For 13 crystals that contain sulfur, the following table gives the volume per atom and density as calculated with PBE in VASP 6.6.1. We take the mean atomic mass directly from the formula rather than from the calculations.

\begin{tabular}{lrrrr}
\hline
crystal & structure & volume per atom (Å³) & density (g/cm³) & mean atomic mass (u) \\
\hline
Bi2S & P-3m1 & 30.53 & 8.2 & 150.0 \\
RbCuS2 & P4/mmm & 26.94 & 3.3 & 53.3 \\
ZnCd3Se2S2 & Fmm2 & 26.30 & 4.9 & 78.1 \\
Cd3HgS4 & I-42m & 26.13 & 5.3 & 83.3 \\
Y3Ge6S & Fm-3m & 24.86 & 4.9 & 73.5 \\
TlS2 & P4/mmm & 24.07 & 6.2 & 89.5 \\
Hf7S & Pm-3 & 21.24 & 12.5 & 160.2 \\
Hf7S & P-6m2 & 21.15 & 12.6 & 160.2 \\
MgCd2S3 & P-3m1 & 19.87 & 4.8 & 57.6 \\
MgVS3 & cubic perovskite & 19.42 & 2.9 & 34.3 \\
AgS & rock salt & 18.51 & 6.3 & 70.0 \\
Si4S & C2/m & 17.06 & 2.8 & 28.9 \\
Mg3S2O & Ama2 & 16.06 & 2.6 & 25.5 \\
\hline
\end{tabular}

The density is highest for Hf7S (P-6m2), at 12.6 g/cm³, and lowest for Mg3S2O, at 2.6 g/cm³. Where the mean atomic mass is higher, the density is mostly higher too. An exception is ZnCd3Se2S2: its mean atomic mass of 78.1 u is higher than that of AgS (70.0 u), while its density of 4.9 g/cm³ is lower than that of AgS (6.3 g/cm³). Although the atoms of ZnCd3Se2S2 are heavier than those of AgS, ZnCd3Se2S2 has the lower density. The volume per atom explains this: 26.30 Å³ for ZnCd3Se2S2 against 18.51 Å³ for AgS. For the crystals that contain magnesium, 3 in number, the mean density is 3.4 g/cm³, while the remaining crystals average 6.7 g/cm³.